### Point defects in crystals that contain antimony: density of states near the Fermi level and substitution energy

Below are density of states near the Fermi level and substitution energy for 8 point defects in crystals that contain antimony. The values come from PBEsol calculations run in CP2K.

```json
[
  {"crystal": "CdSnSb2", "crystal structure": "R3m", "defect": "Ga-doped, cell of 28 atoms", "DOS within 0.4 eV of the Fermi level (states/eV per atom)": 0.21, "substitution energy (eV)": -0.32},
  {"crystal": "MgZrSb2", "crystal structure": "R-3m", "defect": "Sn-doped, cell of 28 atoms", "DOS within 0.4 eV of the Fermi level (states/eV per atom)": 0.50, "substitution energy (eV)": 0.87},
  {"crystal": "PtSb2", "crystal structure": "Pa-3", "defect": "Sn-doped, cell of 24 atoms", "DOS within 0.4 eV of the Fermi level (states/eV per atom)": 0.25, "substitution energy (eV)": 0.24},
  {"crystal": "AlNi2AuSb2", "crystal structure": "R3m", "defect": "Sn-doped, cell of 24 atoms", "DOS within 0.4 eV of the Fermi level (states/eV per atom)": 0.43, "substitution energy (eV)": -0.01},
  {"crystal": "Ag3Sb", "crystal structure": "Pmm2", "defect": "Cd-doped, cell of 32 atoms", "DOS within 0.4 eV of the Fermi level (states/eV per atom)": 0.27, "substitution energy (eV)": -0.08},
  {"crystal": "CaSb2", "crystal structure": "Cmcm", "defect": "Ge-doped, cell of 24 atoms", "DOS within 0.4 eV of the Fermi level (states/eV per atom)": 0.32, "substitution energy (eV)": 0.30},
  {"crystal": "ZrHfSbAs", "crystal structure": "P6_3mc", "defect": "Ta-doped, cell of 32 atoms", "DOS within 0.4 eV of the Fermi level (states/eV per atom)": 0.29, "substitution energy (eV)": 2.05},
  {"crystal": "AlBSb2", "crystal structure": "R3m", "defect": "Ga-doped, cell of 28 atoms", "DOS within 0.4 eV of the Fermi level (states/eV per atom)": 0.09, "substitution energy (eV)": -0.14}
]
```

- The substitution energy ranges from -0.32 eV for Ga-doped CdSnSb2 to 2.05 eV for Ta-doped ZrHfSbAs.
- As a rule, where the substitution energy is higher, the density of states near the Fermi level is higher too.
- Ta-doped ZrHfSbAs and Sn-doped AlNi2AuSb2 go against this. Ta-doped ZrHfSbAs has the higher substitution energy (2.05 eV against -0.01 eV), yet its density of states near the Fermi level is lower: 0.29 states/eV per atom against 0.43 states/eV per atom.

The defects are neutral. Their energies refer to atoms exchanged with the pure elements.